Computed net spin moment per atom and Fermi velocity of crystals of two elements

This table gives the net spin moment per atom and Fermi velocity of 11 crystals of two elements. Every value was computed with vdW-DF-cx using SIESTA.

<table>
<tr><th>crystal</th><th>structure</th><th>net moment per atom (μB)</th><th>mean Fermi velocity (×10⁵ m/s)</th></tr>
<tr><td>CoCu2</td><td>I4/mmm</td><td>0.52</td><td>3.5</td></tr>
<tr><td>ZrV</td><td>Cmmm</td><td>0.39</td><td>3.4</td></tr>
<tr><td>CoNi</td><td>P4/mmm</td><td>1.14</td><td>3.4</td></tr>
<tr><td>CoPt3</td><td>Cu3Au type</td><td>0.68</td><td>3.2</td></tr>
<tr><td>Fe3Pd</td><td>Cu3Au type</td><td>2.08</td><td>3.2</td></tr>
<tr><td>HfV</td><td>CsCl type</td><td>1.02</td><td>3.1</td></tr>
<tr><td>Co2Rh</td><td>CdI2 type</td><td>1.26</td><td>3.0</td></tr>
<tr><td>VFe</td><td>CsCl type</td><td>0.36</td><td>2.8</td></tr>
<tr><td>Ni3Pt</td><td>Cu3Au type</td><td>0.58</td><td>2.5</td></tr>
<tr><td>NiCl2</td><td>fluorite</td><td>0.67</td><td>1.7</td></tr>
<tr><td>FeI2</td><td>CdI2 type</td><td>1.33</td><td>1.0</td></tr>
</table>

Between Fermi velocity and net spin moment per atom, the table shows no evident link. Mean Fermi velocity: 3.3 ×10⁵ m/s for the 4 crystals that contain cobalt, 2.5 ×10⁵ m/s for the others.